The density of states near the Fermi level and defect formation energy of 11 point defects in crystals that contain scandium are given in the table below. None of these values is measured: each was calculated with PBEsol in VASP 6.6.1.

| crystal | crystal structure | defect | DOS within 0.4 eV of the Fermi level (states/eV per atom) | defect formation energy (eV) |
|---|---|---|---|---|
| CsScBr2Cl | Cmmm | Sc vacancy, +2.25% biaxial strain in the (110) plane, cell of 29 atoms | 0.4 | -0.81 |
| ScAl | R-3m | Sc-on-Al antisite, +4.5% biaxial strain in the (111) plane, cell of 32 atoms | 0.7 | -0.22 |
| ScZn12 | I4/mmm | H interstitial, cell of 27 atoms | 0.2 | 0.57 |
| ScIrAs | P-62m | As vacancy (next to 6 Ir and 3 Sc), cell of 26 atoms | 0.4 | 0.78 |
| Mg2Sc | P6_3/mmc | Mg vacancy, cell of 23 atoms | 1.1 | 1.23 |
| ScTaC2 | P6_3/mmc | Sc-on-Ta antisite, cell of 32 atoms | 0.2 | 1.23 |
| ScAlInAs3 | P3m1 | In interstitial, cell of 25 atoms | 0.3 | 1.33 |
| ScCuSi | P-62m | Cu-on-Si antisite (next to 3 Cu and 6 Sc), cell of 27 atoms | 0.4 | 2.07 |
| ScZrCo4 | F-43m | Co vacancy, cell of 23 atoms | 1.2 | 2.39 |
| ScRu | R-3m | Ru-on-Sc antisite, +2% biaxial strain in the (111) plane, cell of 32 atoms | 0.8 | 2.43 |
| MgScB4 | Pmmm | B vacancy (site 1 of 2), cell of 23 atoms | 0.3 | 3.31 |

Knowing the defect formation energy of a crystal in this table does not say much about its density of states near the Fermi level.